Computed density, mean nearest-neighbour distance and formation energy of crystals of space group P-4m2

This table lists the density, mean nearest-neighbour distance and formation energy of 9 crystals of space group P-4m2, as calculated with PBE in VASP 6.6.1. No calculation is involved in the mean atomic mass, which is taken from the formula.

```
crystal,density (g/cm³),mean nearest-neighbour distance (Å),formation energy (eV/atom),mean atomic mass (u)
Nb6AuIr,11.214,2.65,-0.2781,118.3
KLiMoN2,3.389,2.16,-0.3776,34.0
HfFeNi,11.632,2.58,-0.3840,97.7
LiMg2In2Pd3,7.276,2.80,-0.5874,75.6
NaCuH2O2,3.241,1.40,-0.8597,20.1
Y2AlInN4,5.123,2.14,-0.9311,47.0
Cs2Li2BrCl3,3.131,2.72,-1.8760,58.2
CsK3Li2La2Cl12,2.628,2.83,-2.1223,48.4
HfNbGe2O8,6.894,1.95,-2.1509,45.4
```

In most cases, the crystals whose mean atomic mass is higher also have a larger mean nearest-neighbour distance. One exception is Nb6AuIr: its mean atomic mass is higher than that of CsK3Li2La2Cl12 (118.3 u against 48.4 u), yet its mean nearest-neighbour distance is smaller (2.65 Å against 2.83 Å). Another such case involves HfFeNi and Cs2Li2BrCl3. Although the mean atomic mass of HfFeNi (97.7 u) is higher than that of Cs2Li2BrCl3 (58.2 u), the mean nearest-neighbour distance of HfFeNi is smaller, at 2.58 Å compared with 2.72 Å.